## Point defects in crystals that contain oxygen: calculated maximum atomic spin moment and maximum gap near the Fermi level

For 14 point defects in crystals that contain oxygen we calculated the maximum atomic spin moment and maximum gap near the Fermi level with r2SCANh, using the unnamed plane-wave code, and the results are collected in the table below. Before the calculations, the structures were relaxed with a different method, PBEsol.

| crystal | crystal structure | defect | max. spin moment of an atom (μB) | max. gap near the Fermi level (eV) |
|---|---|---|---|---|
| HfTiO4 | F-43m | Ga-doped, cell of 24 atoms | 0.14 | 5.3 |
| Na3VO4 | I-42m | Ti-doped, cell of 32 atoms | 0.24 | 4.3 |
| TiSiO4 | C2 | B-doped, cell of 36 atoms | 0.24 | 4.3 |
| Mg3Zn2O5 | R-3m | Mg vacancy (site 2 of 2), cell of 39 atoms | 0.24 | 3.7 |
| AlPO4 | I-4 | Ge-doped, cell of 30 atoms | 0.19 | 3.7 |
| MgZnO2 | R-3m | N-doped, cell of 28 atoms | 0.45 | 3.1 |
| ZrTiO4 | Pmc2_1 | Ti interstitial, cell of 25 atoms | 0.66 | 2.8 |
| Li2MnO3 | C2/m | O vacancy (site 2 of 2), cell of 35 atoms | 3.03 | 2.8 |
| ScAlBi2O6 | R3 | Al vacancy, cell of 39 atoms | 0.06 | 2.5 |
| Al3GaO6 | Cm | Pb-doped, cell of 30 atoms | 0.16 | 2.2 |
| TaNbO5 | P2/m | P-doped, cell of 28 atoms | 0.46 | 2.1 |
| GaIn3O6 | R3 | In vacancy (site 1 of 3), cell of 39 atoms | 0.62 | 1.7 |
| Zr3Ti2Pb5O15 | Cm | Al-doped, cell of 25 atoms | 0.10 | 1.6 |
| Bi2SeO2 | I4/mmm | P-doped, cell of 25 atoms | 0.50 | 0.5 |

The maximum gap near the Fermi level is largest for Ga-doped HfTiO4 (5.3 eV) and smallest for P-doped Bi2SeO2 (0.5 eV). No consistent trend links the maximum gap near the Fermi level to the maximum atomic spin moment in these data.